# Table of degree of spin polarisation near the Fermi level and longitudinal speed of sound for crystals that contain iridium

The following data cover 6 crystals that contain iridium. For each, the table gives the degree of spin polarisation near the Fermi level and longitudinal speed of sound, calculated with PBEsol in VASP 6.6.1.

| crystal | degree of spin polarisation (%) | longitudinal speed of sound (km/s) |
|---|---|---|
| Co2IrMo (P4/mmm) | 10 | 6.2 |
| Al3Co2Ir (P4/mmm) | 18 | 6.4 |
| Ga4CoIr3 (Im-3m) | 34 | 4.6 |
| Ni3Ir (Pmm2) | 37 | 5.4 |
| Co2AgIr (Pmmm) | 38 | 4.8 |
| CeIr3B (Pm-3m) | 39 | 4.5 |

Broadly, the degree of spin polarisation near the Fermi level moves against the longitudinal speed of sound: a higher longitudinal speed of sound mostly goes with a lower degree of spin polarisation near the Fermi level. One exception is Al3Co2Ir. Its longitudinal speed of sound is higher than that of Co2IrMo (6.4 km/s against 6.2 km/s), yet its degree of spin polarisation near the Fermi level is higher (18 % against 10 %). Of the crystals listed, Al3Co2Ir has the highest longitudinal speed of sound, at 6.4 km/s, and CeIr3B has the lowest longitudinal speed of sound, at 4.5 km/s.